For each of 7 crystals of space group P3m1, the table gives effective hole mass, volume per atom, minimum direct gap and density. The values come from calculations with PBEsol, carried out in Quantum ESPRESSO.

| crystal | hole mass (mₑ) | volume per atom (Å³) | minimum direct gap (eV) | density (g/cm³) |
|---|---|---|---|---|
| LaYTe3 | 0.21 | 33.7 | 0.93 | 6.03 |
| Zn6Te5Se | 0.22 | 27.0 | 0.67 | 5.68 |
| Mg7CdTe2S6 | 0.45 | 25.2 | 0.69 | 3.01 |
| ScAl2Ga3As6 | 0.26 | 23.6 | 0.86 | 4.44 |
| Al6As5P | 0.26 | 22.5 | 1.92 | 3.50 |
| Be2HgS3 | 0.52 | 17.4 | 1.07 | 5.01 |
| KAgB2H8 | 0.81 | 12.8 | 3.19 | 1.91 |

The density is highest for LaYTe3 (6.03 g/cm³) and lowest for KAgB2H8 (1.91 g/cm³). Where the effective hole mass is larger, the density is mostly lower. An exception is Be2HgS3: its effective hole mass is larger than that of Al6As5P (0.52 mₑ against 0.26 mₑ), but its density is higher (5.01 g/cm³ against 3.50 g/cm³).